**Table of c-axis lattice thermal conductivity at 300 K and minimum optical phonon frequency for crystals of space group P3m1**

Unnamed-code calculations with r2SCAN gave the c-axis lattice thermal conductivity at 300 K and minimum optical phonon frequency of the 14 crystals of space group P3m1 tabulated below.

| crystal | c-axis lattice thermal conductivity at 300 K (W/(m K)) | min. optical phonon at Γ (cm⁻¹) |
|---|---|---|
| In2SbAs | 10.83 | 35.65 |
| ZnCd5Se6 | 4.73 | 21.59 |
| Al2GaInP4 | 22.88 | 56.86 |
| Mg2ZnCdO4 | 8.08 | 55.86 |
| AlGa5As2P4 | 16.53 | 44.97 |
| Al2Ga4Sb3P3 | 10.71 | 36.19 |
| Al3GaIn2P6 | 16.59 | 43.54 |
| AlIn2Sb2As | 10.43 | 34.45 |
| Zn5HgSe2S4 | 0.98 | 24.12 |
| Zn3Te2S | 7.58 | 40.32 |
| Zn4Te2SeS | 6.63 | 36.90 |
| GaB2Sb3 | 26.83 | 54.03 |
| Si5Sn | 28.27 | 71.86 |
| AlGaInAs3 | 16.49 | 47.81 |

The highest minimum optical phonon frequency belongs to Si5Sn (71.86 cm⁻¹), the lowest minimum optical phonon frequency to ZnCd5Se6 (21.59 cm⁻¹). Where the c-axis lattice thermal conductivity at 300 K is higher, the minimum optical phonon frequency is mostly higher as well. Al3GaIn2P6 and Mg2ZnCdO4 run against the tendency. Al3GaIn2P6 has the higher c-axis lattice thermal conductivity at 300 K, 16.59 W/(m K) against 8.08 W/(m K), yet the lower minimum optical phonon frequency, 43.54 cm⁻¹ against 55.86 cm⁻¹. Likewise, the c-axis lattice thermal conductivity at 300 K of In2SbAs is higher than that of Zn3Te2S (10.83 W/(m K) against 7.58 W/(m K)), while its minimum optical phonon frequency is lower (35.65 cm⁻¹ against 40.32 cm⁻¹). Mean minimum optical phonon frequency: 27.54 cm⁻¹ for the 3 crystals that contain selenium, 47.41 cm⁻¹ for the rest.